For 9 point defects in crystals that contain germanium, the density of states near the Fermi level, distance to the site's neighbours and change in volume per atom were calculated with PBE, using the unnamed code, and the results are collected in the following table.

| crystal | crystal structure | defect | DOS within 0.4 eV of the Fermi level (states/eV per atom) | mean distance to neighbours (Å) | change in volume (%) |
|---|---|---|---|---|---|
| WGe2 | Immm | Hf-doped, +0.8% biaxial strain in the (100) plane, cell of 27 atoms | 0.315 | 2.79 | 0.835 |
| Pt2SiGe | Pmc2_1 | Zn-doped, cell of 32 atoms | 0.257 | 2.75 | −0.147 |
| WMoSi2Ge2 | Amm2 | 25% Hf | 0.256 | 2.74 | 2.134 |
| PdPtSiGe | P2_1/m | 12.5% Cu | 0.299 | 2.73 | −0.390 |
| Ni7PdSi4Ge4 | Pm | 25% In | 0.313 | 2.67 | 3.044 |
| Si2GeC | P6_3mc | As-doped, cell of 32 atoms | 0.177 | 2.44 | 5.760 |
| SiGe6C | P3m1 | Ga-doped, cell of 32 atoms | 0.138 | 2.40 | 0.421 |
| Ge3C | P2/m | 25% P | 0.224 | 1.84 | 6.317 |
| Si2GeSnC2 | P3m1 | N-doped, cell of 36 atoms | 0.187 | 1.83 | 0.206 |

If the crystals are compared pairwise, the one with the larger distance to the site's neighbours mostly also has the higher density of states near the Fermi level. An exception to this is found in Zn-doped Pt2SiGe and Ni7PdSi4Ge4 with 25% In. The distance to the site's neighbours of Zn-doped Pt2SiGe is larger (2.75 Å against 2.67 Å), yet its density of states near the Fermi level is lower, at 0.257 states/eV per atom compared with 0.313 states/eV per atom. At one end of the range lies Hf-doped WGe2, whose density of states near the Fermi level of 0.315 states/eV per atom is the highest in the table. At the other end lies Ga-doped SiGe6C, with 0.138 states/eV per atom. If the crystals that contain carbon are taken separately, 4 in number, their mean density of states near the Fermi level is found to be 0.181 states/eV per atom, compared with 0.288 states/eV per atom for the remainder.